## Table of density and volume per atom for crystals that contain indium

The table contains 6 crystals that contain indium together with their density and volume per atom, which were calculated with AM05+U in VASP 6.6.1. The mean atomic mass was not calculated in the runs. It was worked out from the chemical formula.

| crystal | structure | density (g/cm³) | volume per atom (Å³) | mean atomic mass (u) |
|---|---|---|---|---|
| Sc3InN | Pm-3m | 5.1 | 17.30 | 52.7 |
| Y3InN | Pm-3m | 6.1 | 21.61 | 79.1 |
| GaInCu2O4 | P-3m1 | 6.3 | 12.32 | 47.0 |
| In2O3 | P-4m2 | 6.5 | 14.18 | 55.5 |
| InNi3N | Pm-3m | 9.1 | 11.11 | 61.0 |
| Co3InN | Pm-3m | 9.4 | 10.82 | 61.1 |

The highest density in the table was found for Co3InN, at 9.4 g/cm³, while the lowest density was that of Sc3InN, at 5.1 g/cm³. Crystals with a larger volume per atom tended to have a lower density. An exception to this was Y3InN: its volume per atom (21.61 Å³) was larger than that of Sc3InN (17.30 Å³), but its density (6.1 g/cm³) was higher than that of Sc3InN (5.1 g/cm³). The atoms of Y3InN were heavier on average than those of Sc3InN (79.1 u against 52.7 u), which made Y3InN denser even though it had more volume per atom.